The table lists refractive index at 193 nm, extinction coefficient at 589 nm and density for 7 crystals that contain gold. All values were calculated with r2SCAN in VASP 6.6.1.

| crystal | refractive index at 193 nm | extinction coefficient at 589 nm | density (g/cm³) |
|---|---|---|---|
| CaAgAuSiS4 (C2) | 2.23 | 0.03 | 4.65 |
| CaAu2SiS4 (I222) | 2.22 | 0.00 | 5.23 |
| AlGaAu2Se4 (I-4) | 2.24 | 0.97 | 6.88 |
| Ga8AgAu (C222) | 0.55 | 5.86 | 7.76 |
| In8AgAu (C222) | 0.47 | 5.65 | 8.10 |
| Ag3Au3Sn2 (Pmm2) | 1.12 | 4.72 | 12.49 |
| Ag3Au3Sn2 (Pmn2_1) | 1.11 | 4.74 | 12.50 |

In most cases, the extinction coefficient at 589 nm is lower when the refractive index at 193 nm is higher. This is a tendency, not a law. One exception is AlGaAu2Se4 compared with CaAu2SiS4. The refractive index at 193 nm of AlGaAu2Se4 is higher (2.24 against 2.22). Its extinction coefficient at 589 nm, 0.97, is still higher than the 0.00 of CaAu2SiS4.